Crystals that contain sulfur: density, formation energy and volume per atom

Calculations with PBE+D3(BJ) in VASP give the density, formation energy and volume per atom for the 9 crystals that contain sulfur in the table below.

```
crystal       structure  density (g/cm³)  formation energy (eV/atom)  volume per atom (Å³)
V2Re2SeS7            Pm              6.4                      −0.709                  16.7
Ta4WS8            P-3m1              8.7                      −1.013                  17.2
TiReS4            P-6m2              5.7                      −0.845                  17.6
Mo2SeS3          Pmn2_1              5.7                      −0.924                  17.9
Nb3MoS8             R3m              4.8                      −1.122                  18.0
TaReMo2Te4S4         Pm              8.1                      −0.583                  20.4
Pt4Te3Se4S           Pm              9.9                      −0.369                  21.1
NbSn3S8           P-3m1              4.5                      −0.611                  21.9
WS3              P4/nmm              4.1                      −0.110                  28.3
```

There is a tendency for the formation energy and the volume per atom to rise together: crystals with a higher formation energy usually have a larger volume per atom. V2Re2SeS7 and Nb3MoS8 go against this. Although V2Re2SeS7 has the higher formation energy of the two (−0.709 eV/atom and −1.122 eV/atom), its volume per atom of 16.7 Å³ is smaller than the 18.0 Å³ of Nb3MoS8. It should be remembered that not all of these crystals are known to be makeable. Calculations of this kind cannot settle that, and some exist only on paper.